**Mean nearest-neighbour distance and lattice parameter c in a set of crystals of the CdI2 type**

This table gathers calculated mean nearest-neighbour distance and lattice parameter c for 6 crystals of the CdI2 type. The calculations were done in UPET 0.3.1 with PET-OMAD-S.

<table>
<tr><th>crystal</th><th>mean nearest-neighbour distance (Å)</th><th>c (Å)</th></tr>
<tr><td>Ag2O</td><td>2.2951</td><td>4.97</td></tr>
<tr><td>LiCu2</td><td>2.5382</td><td>6.35</td></tr>
<tr><td>PtRu2</td><td>2.6111</td><td>6.65</td></tr>
<tr><td>LiAu2</td><td>2.6769</td><td>6.80</td></tr>
<tr><td>Ag2Cl</td><td>2.7197</td><td>5.90</td></tr>
<tr><td>LiAg2</td><td>2.7587</td><td>6.83</td></tr>
</table>

As a rule of thumb for this table, the lattice parameter c is larger in crystals whose mean nearest-neighbour distance is larger. Not every pair fits. Ag2Cl has a mean nearest-neighbour distance of 2.7197 Å and PtRu2 one of 2.6111 Å, so the mean nearest-neighbour distance of Ag2Cl is larger, but the lattice parameter c of Ag2Cl is smaller: 5.90 Å, compared with 6.65 Å for PtRu2. Along LiCu2 2.5382 Å, LiAg2 2.7587 Å, LiAu2 2.6769 Å, where a single element moves down its group, the mean nearest-neighbour distance follows no steady direction.